## Crystals of space group I-42d and their density, mean nearest-neighbour distance and formation energy

Table entries give the density, mean nearest-neighbour distance and formation energy for 8 crystals of space group I-42d. These values come from MACE-MPA-0 calculations carried out in MACE 0.3.16. The mean atomic mass is not a calculated result. It follows directly from the chemical formula.

| crystal | mean atomic mass (u) | density (g/cm³) | mean nearest-neighbour distance (Å) | formation energy (eV/atom) |
|---|---|---|---|---|
| VS2 | 38 | 2.59 | 2.22 | −0.616 |
| BeCN2 | 12 | 3.31 | 1.54 | −0.491 |
| SnS2 | 61 | 3.40 | 2.43 | −0.321 |
| LiAlTe2 | 72 | 3.94 | 2.68 | −0.746 |
| CuBS2 | 35 | 4.02 | 2.04 | −0.345 |
| NaGaTe2 | 87 | 4.19 | 2.77 | −0.620 |
| BaGeH2O4 | 34 | 4.33 | 1.49 | −1.981 |
| Sn3Pb | 141 | 7.85 | 3.09 | 0.053 |

Crystals with a higher mean atomic mass tend to have a larger mean nearest-neighbour distance as well. BaGeH2O4 and BeCN2 run against this tendency. BaGeH2O4 has the higher mean atomic mass (34 u against 12 u), yet its mean nearest-neighbour distance is smaller (1.49 Å against 1.54 Å). The mean nearest-neighbour distance ranges from 1.49 Å for BaGeH2O4 to 3.09 Å for Sn3Pb.